For each of 8 crystals of space group P2_1/c that contain oxygen, effective hole mass and band gap are given. These were obtained with PBEsol, run in Quantum ESPRESSO 7.5.

| crystal | hole mass (mₑ) | band gap (eV) |
|---|---|---|
| Na2Zn2O3 | 0.638 | 1.07 |
| HgPtO2 | 0.819 | 0.35 |
| MgSc2ZrO6 | 0.994 | 3.79 |
| YScGa2O6 | 1.141 | 2.30 |
| CaSc2ZrO6 | 1.151 | 3.25 |
| BaZrAl2O6 | 1.417 | 3.97 |
| SrSc2ZrO6 | 2.471 | 3.05 |
| BaPO3 | 3.093 | 5.18 |

A larger effective hole mass mostly goes with a larger band gap here. Compare SrSc2ZrO6 (effective hole mass 2.471 mₑ, band gap 3.05 eV) with MgSc2ZrO6 (effective hole mass 0.994 mₑ, band gap 3.79 eV). SrSc2ZrO6 has the larger effective hole mass, yet the smaller band gap. The band gap decreases at each step down the group: MgSc2ZrO6 3.79 eV, CaSc2ZrO6 3.25 eV, SrSc2ZrO6 3.05 eV.